## Computed distance to the site's neighbours, substitution energy and change in volume per atom of selected lead-doped crystals

The distance to the site's neighbours, substitution energy and change in volume per atom in this table were calculated for 14 lead-doped crystals with SevenNet-0. The calculations were run in SevenNet.

```
crystal     crystal structure                                                               defect  mean distance to neighbours (Å)  substitution energy (eV)  change in volume (%)
Li3Bi                   Fm-3m                                           Pb-doped, cell of 32 atoms                           3.1734                       1.4                 5.924
LiNbO3                    R3c                                           Pb-doped, cell of 40 atoms                           2.5205                       3.0                 5.373
ScB3O6                     C2                                           Pb-doped, cell of 40 atoms                           2.4076                       6.6                 4.582
Al2O3                    R-3c                                           Pb-doped, cell of 40 atoms                           2.2053                       7.8                 4.123
GaAlN2                   C222  Pb-doped, −0.5% biaxial strain in the (110) plane, cell of 32 atoms                           2.1921                       5.8                 2.670
AlGaIn2As4                R3m                                           Pb-doped, cell of 32 atoms                           2.7715                       0.9                 2.647
In7As6P                    R3                                           Pb-doped, cell of 28 atoms                           2.8171                       0.6                 1.739
LaYO3                    P3m1                                           Pb-doped, cell of 30 atoms                           2.3602                       6.4                 1.691
Sc2InN3                 P-3m1   Pb-doped, +3% biaxial strain in the (0001) plane, cell of 24 atoms                           2.4391                       1.9                 1.623
GaIn2Sb3                 P3m1                                           Pb-doped, cell of 24 atoms                           2.9905                       0.5                 1.440
Nb3Ga                   Pm-3n                                           Pb-doped, cell of 32 atoms                           2.9870                       1.1                 1.327
ScGa2InO6                  R3                                           Pb-doped, cell of 40 atoms                           2.3153                       2.1                 1.225
GeSn                 wurtzite                                           Pb-doped, cell of 36 atoms                           2.8062                       0.4                 0.709
In                        bcc                                           Pb-doped, cell of 32 atoms                           3.3792                       0.0                 0.432
```

In general, the substitution energy tends to be lower where the distance to the site's neighbours is larger, though not in every case. Pb-doped Li3Bi goes against this trend. Its distance to the site's neighbours is larger than that of Pb-doped GeSn, 3.1734 Å against 2.8062 Å. Yet its substitution energy is higher, 1.4 eV against 0.4 eV. Averaged over the 5 crystals that contain oxygen, the substitution energy is 5.2 eV, compared with 1.4 eV for the rest. Defect energies are for neutral defects, with atoms exchanged with the pure elements.